What follows is a table of density, effective hole mass and elastic constant C11 for 7 crystals that contain bismuth, computed with LDA in GPAW 26.7.0. Unlike the other columns, the mean atomic mass is simply worked out from the formula and is not a computed result.

```
crystal        structure  mean atomic mass (u)  density (g/cm³)  hole mass (mₑ)  C11 (GPa)
CaLiBi      half-Heusler                 85.33            4.833            1.16      53.76
BaLiBi          P6_3/mmc                117.75            6.271            0.10      72.08
CsBiS2              R-3m                101.50            5.871            0.65      76.69
Cs2NaBiF6          Fm-3m                 61.18            5.715            5.17      85.37
ScAlBi2O6             R3                 58.59            8.200            1.67     265.79
TiCoBi      half-Heusler                105.26           10.279            0.67     267.94
LaScAlBiO6            R3                 51.58            7.318            3.31     301.91
```

As a rough guide, the crystals whose density is higher are mostly also the ones whose elastic constant C11 is higher. The tendency does not hold for BaLiBi and Cs2NaBiF6. Although BaLiBi has a higher density (6.271 g/cm³ against 5.715 g/cm³), its elastic constant C11 (72.08 GPa) is lower than that of Cs2NaBiF6 (85.37 GPa). Of the crystals in the table, LaScAlBiO6 has the highest elastic constant C11 (301.91 GPa) and CaLiBi the lowest elastic constant C11 (53.76 GPa). These calculations say nothing about whether every one of these crystals can be synthesised, and some exist only on paper.